Point defects in crystals that contain arsenic: calculated maximum shift of a host atom, defect formation energy and outward shift of the neighbours

The values in this table were calculated, not taken from elsewhere: maximum shift of a host atom, defect formation energy and outward shift of the neighbours for 12 point defects in crystals that contain arsenic, from PET-MAD-S 1.6 runs in UPET 0.3.1.

<table>
<tr><th>crystal</th><th>crystal structure</th><th>defect</th><th>max. shift of a host atom (Å)</th><th>defect formation energy (eV)</th><th>mean outward shift of neighbours (Å)</th></tr>
<tr><td>ZrAs</td><td>P6_3/mmc</td><td>As vacancy (site 2 of 2), cell of 31 atoms</td><td>0.14</td><td>3.9</td><td>0.1</td></tr>
<tr><td>InAs</td><td>wurtzite</td><td>In vacancy, −3% biaxial strain in the (0001) plane, cell of 35 atoms</td><td>0.31</td><td>3.7</td><td>-0.3</td></tr>
<tr><td>Ga4In3Sb6As</td><td>Cm</td><td>In vacancy (site 2 of 3), cell of 27 atoms</td><td>0.48</td><td>2.6</td><td>-0.3</td></tr>
<tr><td>In2AsP</td><td>P-4m2</td><td>P vacancy, cell of 31 atoms</td><td>0.29</td><td>2.6</td><td>-0.3</td></tr>
<tr><td>In3AsN2</td><td>P6_3mc</td><td>As-on-In antisite (next to 4 N), cell of 36 atoms</td><td>0.27</td><td>2.5</td><td>0.0</td></tr>
<tr><td>Al5GaAs3N3</td><td>P3m1</td><td>Al-on-As antisite (next to 1 Al and 3 Ga), cell of 48 atoms</td><td>0.17</td><td>2.2</td><td>0.0</td></tr>
<tr><td>Al4GaSb2As3</td><td>Imm2</td><td>As-on-Al antisite (next to 2 As and 2 Sb), cell of 30 atoms</td><td>0.12</td><td>1.9</td><td>0.1</td></tr>
<tr><td>Ga4AsPN2</td><td>P3m1</td><td>Ga vacancy (next to 3 As and 1 P), cell of 31 atoms</td><td>0.34</td><td>1.3</td><td>-0.3</td></tr>
<tr><td>ZrAs2</td><td>Pnma</td><td>As vacancy (8-fold site), cell of 23 atoms</td><td>0.22</td><td>1.0</td><td>-0.1</td></tr>
<tr><td>Al2GaAs3</td><td>C2/m</td><td>As-on-Al antisite, cell of 30 atoms</td><td>0.20</td><td>0.8</td><td>0.1</td></tr>
<tr><td>GaInBAs3</td><td>P3m1</td><td>In-on-Ga antisite, cell of 24 atoms</td><td>0.12</td><td>0.6</td><td>0.1</td></tr>
<tr><td>B5As2N3</td><td>R3m</td><td>B-on-As antisite (site 2 of 2), cell of 40 atoms</td><td>0.26</td><td>-1.5</td><td>-0.2</td></tr>
</table>

- I split the table into the 3 crystals that contain aluminium and the remainder. The mean maximum shift of a host atom was 0.16 Å for the first group and 0.27 Å for the second.
- There was a general tendency for a larger outward shift of the neighbours to go with a smaller maximum shift of a host atom.
- The As-on-In antisite in In3AsN2 and the As vacancy in ZrAs2 did not fit this. The outward shift of the neighbours of the As-on-In antisite in In3AsN2 was larger (0.0 Å against -0.1 Å), but its maximum shift of a host atom was larger, 0.27 Å against 0.22 Å.

The energies refer to neutral defects, with the pure elements as the source and sink of atoms.